## The density, mean nearest-neighbour distance and formation energy of crystals that contain germanium

For 7 crystals that contain germanium, we collect here the density, mean nearest-neighbour distance and formation energy as calculated with PET-MAD-S 1.6 using UPET.

| crystal | structure | density (g/cm³) | mean nearest-neighbour distance (Å) | formation energy (eV/atom) |
|---|---|---|---|---|
| LaIrGe3 | I4mm | 9.2 | 2.5897 | -0.762 |
| Pd7Si2Ge2 | P3m1 | 9.0 | 2.4624 | -0.419 |
| ZrVSiGe | Pm | 6.3 | 2.5292 | -0.510 |
| Ge3SnTe4 | Pmmm | 6.3 | 3.0021 | -0.067 |
| GeSn2Se3 | P-3m1 | 5.9 | 2.9287 | -0.314 |
| Ge6Te2Se3S | C2/m | 5.6 | 2.7550 | -0.077 |
| Si2GeC | P-4m2 | 3.9 | 2.0621 | 0.215 |

Among these crystals, Si2GeC has the highest formation energy at 0.215 eV/atom, while LaIrGe3 has the lowest at -0.762 eV/atom. In this set the formation energy and the density pull in opposite directions: where the formation energy is higher, the density is mostly lower. Ge3SnTe4 does not fit this tendency: its formation energy is higher than that of GeSn2Se3 (-0.067 eV/atom against -0.314 eV/atom), yet its density is higher (6.3 g/cm³ against 5.9 g/cm³).